### Computed substitution energy, change in volume per atom, density of states near the Fermi level and distance to the site's neighbours for point defects in crystals that contain molybdenum

r2SCAN+D3(BJ) calculations performed in VASP provide the substitution energy, change in volume per atom, density of states near the Fermi level and distance to the site's neighbours of the 7 point defects in crystals that contain molybdenum collected here.

```
crystal     crystal structure                      defect  substitution energy (eV)  change in volume (%)  DOS within 0.4 eV of the Fermi level (states/eV per atom)  mean distance to neighbours (Å)
TaMoTe2Se2               P3m1  Br-doped, cell of 24 atoms                    -1.329                 -1.02                                                        0.2                           2.7072
TaReMo2S8                Pmm2   N-doped, cell of 24 atoms                     1.371                 -0.85                                                        0.4                           1.9996
WMo3Te8                    Pm  Se-doped, cell of 24 atoms                    -0.642                 -0.79                                                        0.3                           2.5247
NbWMo2Se8                Pmm2  As-doped, cell of 24 atoms                     1.700                 -0.16                                                        0.3                           2.5518
TiTaMo2S8                Pmm2  As-doped, cell of 48 atoms                     2.188                  0.30                                                        0.5                           2.6664
MoTeSe                     Pm  Cl-doped, cell of 24 atoms                    -0.658                  0.54                                                        0.3                           2.6353
TiMoTe2S2                P3m1  Sb-doped, cell of 24 atoms                     1.873                  1.87                                                        0.4                           2.7310
```

No crystal in the table exceeds the substitution energy of As-doped TiTaMo2S8 (2.188 eV), and none falls below that of Br-doped TaMoTe2Se2 (-1.329 eV). Density of states near the Fermi level and substitution energy are positively correlated in this set: crystals whose density of states near the Fermi level is higher mostly have a higher substitution energy. N-doped TaReMo2S8 and As-doped NbWMo2Se8 run counter to this tendency. With 0.4 states/eV per atom, N-doped TaReMo2S8 has a higher density of states near the Fermi level than As-doped NbWMo2Se8 with 0.3 states/eV per atom, but a lower substitution energy: 1.371 eV compared with 1.700 eV. For the crystals that contain sulfur, 3 in number, the substitution energy averages 1.811 eV. The others average -0.232 eV. Only neutral defects are treated, and their energies assume that atoms are exchanged with the pure elements.